## Table: electron affinity and band gap of films that contain boron

Below are 15 films that contain boron. For each one, the table gives electron affinity and band gap. The values come from LDA calculations in GPAW. These calculations start from structures relaxed with r2SCAN.

```
crystal           crystal structure    film  electron affinity (eV)  band gap (eV)
BAs(110)                zinc blende  22.0 Å                     5.1            0.2
AlGa2B3N6(010)                   Cm   4.3 Å                     4.6            0.6
Ga2BSbAs2(11-20)               P3m1   9.7 Å                     4.5            0.6
Zn2AgBO4(100)                 I-42m  11.8 Å                     6.1            0.6
BP(10-10)                  wurtzite   8.3 Å                     4.7            0.7
AlB3P2N2(010)                    Cm   7.6 Å                     4.3            0.8
GaBP2(11-20)                    R3m   3.5 Å                     4.4            1.5
TlBS3(010)                   P2_1/c  17.6 Å                     3.1            1.6
GaBN2(11-20)                   P3m1   8.6 Å                     3.3            2.2
ZrBN2Cl(100)                  I-4m2   7.8 Å                     4.4            2.3
BPS4(100)                       I-4   5.3 Å                     3.4            2.3
AlBN2(11-20)                   P3m1   7.1 Å                     2.7            2.5
Al2GaB3N6(10-10)               P31m  12.8 Å                     2.7            2.6
BSbO4(100)                      I-4   4.8 Å                     3.2            3.2
LiBO2(010)                   P2_1/c  10.9 Å                     1.4            5.3
```

As a rule, a larger band gap comes with a smaller electron affinity. The rule is not strict. ZrBN2Cl(100) and TlBS3(010) are one exception. The band gap of ZrBN2Cl(100) is larger (2.3 eV against 1.6 eV). But its electron affinity is larger (4.4 eV against 3.1 eV). The electron affinity ranges from 1.4 eV for LiBO2(010) to 6.1 eV for Zn2AgBO4(100).